Table of effective electron mass and mean nearest-neighbour distance for crystals that contain aluminium

The effective electron mass and mean nearest-neighbour distance in this table come from PBE+D3(BJ) calculations in Quantum ESPRESSO 7.5 and cover 10 crystals that contain aluminium.

| crystal | structure | electron mass (mₑ) | mean nearest-neighbour distance (Å) |
|---|---|---|---|
| AlB7N8 | P-6m2 | 0.701 | 1.4751 |
| AlB3N4 | P-6m2 | 0.884 | 1.5622 |
| AlBN2 | P-3m1 | 0.867 | 1.6572 |
| AlGaO3 | R3m | 0.305 | 1.8591 |
| AlB7P8 | Imm2 | 0.358 | 1.8803 |
| AlBiO3 | R3m | 0.307 | 1.9512 |
| AlB3P4 | P-6m2 | 0.310 | 1.9811 |
| AlB3As4 | P-6m2 | 0.302 | 2.0771 |
| Al2SbAs | P-4m2 | 0.140 | 2.5277 |
| AlGa2In3Se6 | Cm | 0.197 | 2.5685 |

As a rule, the larger the effective electron mass, the smaller the mean nearest-neighbour distance, although the trend is not strict. AlB3P4 does not fit the trend. Compared with AlGaO3, its effective electron mass is larger (0.310 mₑ against 0.305 mₑ), while its mean nearest-neighbour distance is larger (1.9811 Å against 1.8591 Å). The largest mean nearest-neighbour distance in the table belongs to AlGa2In3Se6 (2.5685 Å), the smallest to AlB7N8 (1.4751 Å).